Density of states near the Fermi level and mean nearest-neighbour distance for a set of films with (0001) faces that contain aluminium

We calculate the density of states near the Fermi level and mean nearest-neighbour distance of 12 films with (0001) faces that contain aluminium with PBE, using GPAW, and collect the values in the table below.

| crystal | crystal structure | film | DOS within 0.2 eV of the Fermi level (states/eV per atom) | mean nearest-neighbour distance (Å) |
|---|---|---|---|---|
| ZnAl2(0001) | – | 7 Å, Al at the surface | 0.495 | 2.63 |
| Al3Pt2(0001) | P-3m1 | 10.5 Å | 0.186 | 2.56 |
| Al2Co3(0001) | – | 10 Å, Al at the surface | 0.882 | 2.48 |
| Al3Ni2(0001) | – | 12 Å, Ni at the surface | 0.619 | 2.48 |
| Al3Fe2(0001) | – | 12 Å, Fe at the surface | 1.119 | 2.61 |
| Al(0001) | P6_3/mmc | 16.6 Å | 0.426 | 2.84 |
| Al2In(0001) | – | 8 Å, Al at the surface | 0.485 | 3.08 |
| Al2Cu(0001) | CdI2 type | 12.4 Å | 0.422 | 2.62 |
| NbAlC2(0001) | – | 9 Å, Al at the surface | 0.275 | 2.13 |
| AlCo2Si2(0001) | P-3m1 | 13.9 Å | 0.284 | 2.32 |
| Al2In3(0001) | – | 14 Å, Al at the surface | 0.550 | 3.15 |
| Li3Al2(0001) | R-3m | 14.1 Å | 0.471 | 2.70 |

Al3Fe2(0001) has the highest density of states near the Fermi level in the table, 1.119 states/eV per atom, and Al3Pt2(0001) has the lowest, 0.186 states/eV per atom. The table shows no clear relation between the density of states near the Fermi level and the mean nearest-neighbour distance.